For 8 crystals that contain titanium, the mean nearest-neighbour distance and density were calculated with LDA, using VASP, and are listed below. The calculations do not determine the mean atomic mass, which the formula gives.

```
crystal                 mean nearest-neighbour distance (Å)  density (g/cm³)  mean atomic mass (u)
TiSiN2O (P2_1)                                        1.704            2.877                  24.0
Ca2ZrTiO6 (I4/m)                                      2.039            4.473                  31.5
Ti3SnO8 (C222)                                        1.923            4.594                  32.5
LiLaTi4Pb2O12 (I4/mmm)                                2.078            6.826                  47.2
HfTiO4 (Pc)                                           1.900            7.711                  48.4
Ti3Co2Cu (P4/mmm)                                     2.528            7.104                  54.2
PbTiO3 (I4/mcm)                                       2.087            8.560                  60.6
TiAu4 (I4/m)                                          2.771           17.154                 167.1
```

The mean nearest-neighbour distance is largest for TiAu4, at 2.771 Å, and smallest for TiSiN2O, at 1.704 Å. Ordering the crystals by mean atomic mass shows that the mean nearest-neighbour distance is generally larger where the mean atomic mass is higher. Compared with Ca2ZrTiO6, HfTiO4 has a higher mean atomic mass (48.4 u against 31.5 u) but a mean nearest-neighbour distance that is smaller (1.900 Å against 2.039 Å). This pair runs against the tendency.